Calculated ionisation energy, electron affinity and band gap of films that contain chlorine

Here I report calculated ionisation energy, electron affinity and band gap for 6 films that contain chlorine. All values come from revTPSS calculations carried out in VASP. The geometries come from an earlier relaxation with r2SCAN, not from the method used for the properties.

| crystal | crystal structure | film | ionisation energy (eV) | electron affinity (eV) | band gap (eV) |
|---|---|---|---|---|---|
| LiAgCl2(10-10) | R-3m | 8.6 Å | 5.886 | 3.83 | 2.054 |
| Cs2SnCl6(111) | Fm-3m | 12.4 Å | 6.881 | 3.73 | 3.151 |
| CsAgCl2(001) | Cmcm | 11.1 Å | 5.433 | 2.52 | 2.917 |
| LiCl(110) | rock salt | 14.3 Å | 6.791 | 1.26 | 5.527 |
| KClO3(010) | P2_1/m | 8.4 Å | 6.631 | 1.12 | 5.511 |
| CsClO4(001) | F-43m | 16.2 Å | 7.070 | 1.10 | 5.972 |

Crystals with a larger electron affinity tend to have a smaller band gap. An exception: Cs2SnCl6(111) has a larger electron affinity than CsAgCl2(001) (3.73 eV against 2.52 eV), yet its band gap of 3.151 eV is larger than the 2.917 eV of CsAgCl2(001). Of all entries, CsClO4(001) has the largest band gap (5.972 eV) and LiAgCl2(10-10) the smallest (2.054 eV).